I calculated the density of states near the Fermi level, density and mean nearest-neighbour distance of 13 crystals of two elements with HISS in the unnamed code and list the results in the table below. I list the mean atomic mass for reference. It follows from the chemical formula rather than from the calculations.

| crystal | structure | DOS within 0.2 eV of the Fermi level (states/eV per atom) | density (g/cm³) | mean nearest-neighbour distance (Å) | mean atomic mass (u) |
|---|---|---|---|---|---|
| Re3Si | Pm-3n | 0.689 | 17.6 | 2.4727 | 146.7 |
| AlRu | CsCl type | 0.550 | 8.2 | 2.5658 | 64.0 |
| PtRu2 | Immm | 0.546 | 16.1 | 2.6026 | 132.4 |
| Mo3Sn | Pm-3n | 0.462 | 10.5 | 2.5987 | 101.6 |
| RuSn2 | I4/mcm | 0.422 | 9.9 | 2.7549 | 112.8 |
| Cu2Rh | CdI2 type | 0.320 | 10.1 | 2.5693 | 76.7 |
| TiB | I4_1/amd | 0.296 | 4.7 | 2.0887 | 29.3 |
| ZrN | rock salt | 0.272 | 7.4 | 2.2774 | 52.6 |
| MoC | P6_3/mmc | 0.252 | 8.9 | 2.1688 | 54.0 |
| Al2Ru | Cmcm | 0.219 | 6.4 | 2.5397 | 51.7 |
| BaSi2 | CdI2 type | 0.168 | 4.2 | 2.7259 | 64.5 |
| Cd2Si | antifluorite | 0.140 | 6.4 | 2.7755 | 84.3 |
| MoSi2 | I4/mmm | 0.044 | 6.4 | 2.5555 | 50.7 |

At the upper end of the density values lies Re3Si with 17.6 g/cm³. At the lower end lies BaSi2 with 4.2 g/cm³. A higher density of states near the Fermi level mostly goes along with a higher density in this set. An exception: AlRu has a higher density of states near the Fermi level than Cu2Rh (0.550 states/eV per atom against 0.320 states/eV per atom), yet its density of 8.2 g/cm³ is lower than the 10.1 g/cm³ of Cu2Rh. TiB and MoC form a further counterexample. Here TiB has the higher density of states near the Fermi level, 0.296 states/eV per atom compared with 0.252 states/eV per atom for MoC, whereas its density, 4.7 g/cm³, is lower than the 8.9 g/cm³ found for MoC. AlRu and PtRu2 have nearly the same density of states near the Fermi level (0.550 states/eV per atom and 0.546 states/eV per atom) but clearly different densities (8.2 g/cm³ and 16.1 g/cm³).